Values: mean nearest-neighbour distance and longitudinal speed of sound of 8 crystals of two elements, obtained from CHGNet 0.3.0 calculations run in the chgnet package.

\begin{tabular}{lrr}
\hline
crystal & mean nearest-neighbour distance (Å) & longitudinal speed of sound (km/s) \\
\hline
TaC (rock salt) & 2.2424 & 4.909 \\
Al2O3 (R-3) & 1.8684 & 8.945 \\
WP (WC type) & 2.4614 & 4.411 \\
TiN (rock salt) & 2.1238 & 8.080 \\
InP (zinc blende) & 2.5797 & 3.783 \\
Fe3Ge (Cu3Au type) & 2.5463 & 3.943 \\
TiC (rock salt) & 2.1667 & 9.181 \\
PbTe (rock salt) & 3.2873 & 2.278 \\
\hline
\end{tabular}

The mean nearest-neighbour distance is largest for PbTe, at 3.2873 Å, and smallest for Al2O3, at 1.8684 Å. In most pairs of crystals, the one with the larger mean nearest-neighbour distance has the lower longitudinal speed of sound. TiC goes against this: its mean nearest-neighbour distance is larger than that of Al2O3 (2.1667 Å against 1.8684 Å), yet its longitudinal speed of sound is higher (9.181 km/s against 8.945 km/s).